For 8 crystals that contain cobalt, we calculated the densities of states near the Fermi level with PBE in GPAW 26.7.0, and the results are listed in the table. Keep in mind that the structures were not relaxed with the same method: the relaxation was done with PBEsol. Do not confuse the mean atomic mass with the calculated values. It is taken from the formula.

| crystal | DOS within 0.2 eV of the Fermi level (states/eV per atom) | mean atomic mass (u) |
|---|---|---|
| CoMo2 (I4/mcm) | 1.05 | 84 |
| HfCoNi2Si4 (Pm) | 0.46 | 58 |
| CoNiSi2 (P2_1) | 0.40 | 43 |
| Co2Pt2Si3Ge (Pm) | 0.21 | 83 |
| CoCuSi2 (Pmn2_1) | 0.34 | 45 |
| MnGaCo2 (Heusler) | 0.53 | 61 |
| Al3CoCu (P3m1) | 0.27 | 41 |
| Al2CoIr (P4/mmm) | 0.29 | 76 |

If you look for a link between mean atomic mass and density of states near the Fermi level in these data, you will not find a clear one. CoMo2 and Co2Pt2Si3Ge have nearly the same mean atomic mass, 84 u and 83 u, but clearly different densities of states near the Fermi level: 1.05 states/eV per atom and 0.21 states/eV per atom. The highest density of states near the Fermi level in the table belongs to CoMo2, at 1.05 states/eV per atom, and the lowest to Co2Pt2Si3Ge, at 0.21 states/eV per atom.